### The density, formation energy and mean nearest-neighbour distance of crystals that contain nitrogen

Each of the 9 crystals that contain nitrogen below appears with its density, formation energy and mean nearest-neighbour distance. The values come from calculations with vdW-DF-cx in SIESTA 5.4.2.

| crystal | structure | density (g/cm³) | formation energy (eV/atom) | mean nearest-neighbour distance (Å) |
|---|---|---|---|---|
| TiNbN2 | Pmm2 | 6.851 | −1.691 | 2.173 |
| Al3SbN2 | P3m1 | 4.113 | −0.906 | 2.049 |
| WMoI2N2 | P-6m2 | 9.604 | 0.118 | 2.469 |
| Si3N4 | Fd-3m | 3.939 | −1.304 | 1.819 |
| MgAl2GeN4 | I-4 | 3.792 | −1.214 | 1.922 |
| In6Sb3PN2 | Cm | 5.718 | 0.161 | 2.454 |
| Zr2Hf2TiWN6 | C2 | 10.651 | −1.869 | 2.197 |
| Ti2NbN3 | Cmmm | 6.461 | −1.926 | 2.116 |
| Hf3RuN4 | R-3m | 13.023 | −1.605 | 2.214 |

- Of all entries, WMoI2N2 shows the largest mean nearest-neighbour distance (2.469 Å), while Si3N4 shows the smallest (1.819 Å).
- On the whole, the mean nearest-neighbour distance grows with the density: where the density is higher, the mean nearest-neighbour distance is mostly larger too.
- Compare TiNbN2 with In6Sb3PN2: the density of TiNbN2, 6.851 g/cm³, exceeds that of In6Sb3PN2, 5.718 g/cm³, yet the mean nearest-neighbour distance of TiNbN2, 2.173 Å, is smaller than the 2.454 Å of In6Sb3PN2.
- We also find the reverse behaviour for Hf3RuN4 and WMoI2N2: the density of Hf3RuN4 (13.023 g/cm³) is higher than that of WMoI2N2 (9.604 g/cm³), but the mean nearest-neighbour distance of Hf3RuN4 (2.214 Å) is smaller than that of WMoI2N2 (2.469 Å).